PET-OMAD-S calculations in UPET give the mean nearest-neighbour distance and surface energy shown below for 10 films that contain mercury.

```
crystal             crystal structure   film  mean nearest-neighbour distance (Å)  surface energy (J/m²)
Cd2HgSeS2(11-20)                 P3m1  4.3 Å                               2.4722                   0.27
Hg3Te2Se(11-20)                  P3m1  6.8 Å                               2.6970                   0.17
Cd2HgS3(11-20)                   P3m1  6.2 Å                               2.4714                   0.39
Zn2HgSeS2(100)                   Imm2  5.9 Å                               2.3323                   0.38
MgHgTe2(110)                    I-42d  6.8 Å                               2.7519                   0.26
Zn4HgTe5(11-20)                   R3m  4.4 Å                               2.5842                   0.23
MgHg4S5(11-20)                    R3m  8.4 Å                               2.4502                   0.28
ZnCd3HgTe5(11-20)                 R3m  6.9 Å                               2.7211                   0.25
Cd2Hg2Te3Se(11-20)                R3m  4.6 Å                               2.6842                   0.18
MgZnHgTe3(100)                   Imm2  4.5 Å                               2.6620                   0.23
```

Cd2HgS3(11-20) shows the highest surface energy here (0.39 J/m²), while Hg3Te2Se(11-20) shows the lowest (0.17 J/m²). Crystals whose mean nearest-neighbour distance is larger tend to have a lower surface energy. An exception: MgHgTe2(110) has the larger mean nearest-neighbour distance (2.7519 Å against 2.6842 Å for Cd2Hg2Te3Se(11-20)) but a higher surface energy (0.26 J/m² against 0.18 J/m²).